A computational survey of electron affinity, band gap and ionisation energy in films that contain sulfur

For 7 films that contain sulfur, the electron affinity, band gap and ionisation energy given below were computed with VASP at the rVV10 level. Prior to these calculations, all structures had been relaxed using PBEsol.

| crystal | crystal structure | film | electron affinity (eV) | band gap (eV) | ionisation energy (eV) |
|---|---|---|---|---|---|
| In2CS(11-20) | P3m1 | 7.6 Å | 4.7 | 0.438 | 5.100 |
| CoSbS(100) | Pmn2_1 | 3.6 Å | 4.6 | 0.247 | 4.869 |
| Zn3Hg2S5(11-20) | R3m | 7.8 Å | 4.5 | 1.436 | 5.951 |
| SnS(010) | Pnma | 6.0 Å | 4.3 | 0.691 | 5.030 |
| MgS2(11-20) | R-3m | 5.9 Å | 3.9 | 1.083 | 4.938 |
| BaPbS2(11-20) | R-3m | 8.7 Å | 2.2 | 1.869 | 4.094 |
| RbLaS2(11-20) | R-3m | 8.5 Å | 2.0 | 2.472 | 4.459 |

The electron affinity generally runs counter to the band gap, being smaller in crystals whose band gap is larger. This tendency is not without exceptions. Although In2CS(11-20) has the larger band gap (0.438 eV against 0.247 eV for CoSbS(100)), its electron affinity of 4.7 eV is larger than that of CoSbS(100), 4.6 eV. The band gap ranges from 0.247 eV for CoSbS(100) to 2.472 eV for RbLaS2(11-20).